Crystals of three elements compared by band gaps

We calculated the band gaps of 8 crystals of three elements with LAK, running the calculations in VASP. The table gathers the results. The structures used here were relaxed beforehand with rVV10, another method. Unlike the other values, the mean atomic mass is simply worked out from the formula of each crystal.

```
crystal    structure  band gap (eV)  mean atomic mass (u)
Sn3Te2Se4       P3m1           0.00                103.02
GeSb2Te4         R3m           0.23                118.08
Pb2SeO         P-4m2           0.40                127.34
GeSnO2        Cmc2_1           1.98                 55.83
SrSnO2        Cmc2_1           1.42                 59.58
BaSnO2        Cmc2_1           1.74                 72.01
Ge2SeS        P2_1/m           1.40                 64.07
IrRuSe4         P2/m           0.00                101.53
```

Sort the rows by mean atomic mass and the band gap mostly drops as you go, so a higher mean atomic mass usually means a smaller band gap. Not every pair follows this rule. Pb2SeO has a higher mean atomic mass than IrRuSe4 (127.34 u against 101.53 u), yet its band gap is larger: 0.40 eV against 0.00 eV. Splitting the table helps here. Crystals that contain oxygen, 4 in all, average 1.39 eV in band gap, and the rest average 0.41 eV.